For 12 point defects in crystals that contain gallium, the outward shift of the neighbours and maximum shift of a host atom were calculated with PBE. The calculations were performed with VASP, and the results are collected in the table.

```
crystal      crystal structure                                             defect  mean outward shift of neighbours (Å)  max. shift of a host atom (Å)
GaCuW2O8                    P2   Cu-on-W antisite (6-fold site), cell of 24 atoms                                 0.099                           0.20
AlGa5N6                   P31m         Ga vacancy (site 2 of 2), cell of 35 atoms                                 0.212                           0.22
AlGaSe3                    R-3                Al-on-Ga antisite, cell of 30 atoms                                -0.039                           0.10
Ta6GaPb                   Pm-3                       Pb vacancy, cell of 31 atoms                                -0.123                           0.13
GaInO3                P6_3/mmc                In-on-Ga antisite, cell of 30 atoms                                 0.134                           0.15
Ga3Sb2As                  P3m1        Ga vacancy (next to 4 Sb), cell of 23 atoms                                -0.334                           0.35
GaCuSe2                  I-42d                Cu-on-Se antisite, cell of 32 atoms                                 0.025                           0.30
AlGa6InN8                P-42m         Ga vacancy (site 2 of 3), cell of 31 atoms                                 0.275                           0.32
Al2Ga2As3P                  Cm  Ga-on-As antisite (site 3 of 3), cell of 32 atoms                                 0.031                           0.08
AlGa2In2As5                R3m  In-on-Ga antisite (site 2 of 2), cell of 30 atoms                                 0.134                           0.14
Ga3Sb2P                   P3m1   P-on-Ga antisite (site 1 of 6), cell of 36 atoms                                 0.043                           0.11
Ga4AsP3                   Amm2   Ga-on-P antisite (site 1 of 2), cell of 32 atoms                                 0.066                           0.09
```

Of the crystals listed, the Ga vacancy in Ga3Sb2As has the largest maximum shift of a host atom (0.35 Å) and the Ga-on-As antisite in Al2Ga2As3P the smallest maximum shift of a host atom (0.08 Å). Within this set, the outward shifts of the neighbours and maximum shifts of a host atom show no evident correlation. The 3 crystals that contain phosphorus have a mean maximum shift of a host atom of 0.09 Å, whereas the mean for the remaining crystals is 0.21 Å.